For 11 crystals of four elements, the minimum direct gaps listed here were calculated with revPBE, using GPAW. Before these calculations, the structures were relaxed with another method, PBEsol. Mean atomic masses are taken from the formula rather than from the calculations.

| crystal | structure | mean atomic mass (u) | minimum direct gap (eV) |
|---|---|---|---|
| Sr2SeSO6 | Pm | 38.23 | 3.851 |
| Al2SiGeO7 | Cm | 24.24 | 3.834 |
| Na6LiAuS4 | C2/m | 39.17 | 3.005 |
| SrCaTi2O6 | P4mm | 31.94 | 2.521 |
| YGa2InO6 | R32 | 43.92 | 2.098 |
| Zn2SbAsO7 | C2/m | 39.95 | 1.839 |
| InCdSbS4 | I-4 | 68.18 | 1.532 |
| Sc2Cu2SeS3 | C2 | 49.02 | 1.343 |
| Sc3GaIn2N6 | P3m1 | 43.19 | 1.219 |
| LaBiSe2O | P4/nmm | 104.37 | 0.683 |
| Li2NbBiO6 | R3 | 41.18 | 0.150 |

With 3.851 eV, Sr2SeSO6 has the largest minimum direct gap in the table, and Li2NbBiO6 has the smallest, at 0.150 eV. Where the minimum direct gap is larger, the mean atomic mass is usually lower. An exception appears with InCdSbS4 and Li2NbBiO6. Although InCdSbS4 has the larger minimum direct gap (1.532 eV against 0.150 eV), its mean atomic mass of 68.18 u is higher than the 41.18 u of Li2NbBiO6.